# Surface energy and mean nearest-neighbour distance of films that contain hafnium

Using SevenNet, I obtained the surface energy and mean nearest-neighbour distance of 11 films that contain hafnium at the SevenNet-0 level. These calculated values are listed in the table.

| crystal | crystal structure | film | surface energy (J/m²) | mean nearest-neighbour distance (Å) |
|---|---|---|---|---|
| Hf2CN4(10-11) | P-3m1 | 11.3 Å | 0.83 | 1.716 |
| HfO2(100) | Pca2_1 | 10.4 Å | 1.13 | 2.011 |
| KLaHf2O6(100) | I-42m | 8.5 Å | 1.04 | 2.129 |
| BaHfO2(11-20) | R3m | 7.3 Å | -0.06 | 2.131 |
| HfWN2(10-10) | P-3m1 | 7.6 Å | 0.39 | 2.147 |
| Hf2NbN3(001) | Immm | 9.5 Å | 2.30 | 2.151 |
| ZrHfN2(110) | P4/mmm | 4.6 Å | 1.12 | 2.151 |
| Zr2HfN3(10-10) | P-3m1 | 11.1 Å | 2.00 | 2.188 |
| Hf2TiC3(001) | Immm | 4.8 Å | 3.50 | 2.209 |
| HfMoSi(001) | Pnma | 16.4 Å | 2.28 | 2.600 |
| HfRh3(111) | Cu3Au type | 4.5 Å | 1.75 | 2.656 |

- On the whole, the mean nearest-neighbour distance rises with the surface energy: where the surface energy is higher, the mean nearest-neighbour distance is mostly larger too.
- An exception is HfO2(100): its surface energy of 1.13 J/m² is higher than that of HfWN2(10-10) (0.39 J/m²), but its mean nearest-neighbour distance is smaller, 2.011 Å compared with 2.147 Å.
- The mean nearest-neighbour distance ranges from 1.716 Å for Hf2CN4(10-11) to 2.656 Å for HfRh3(111).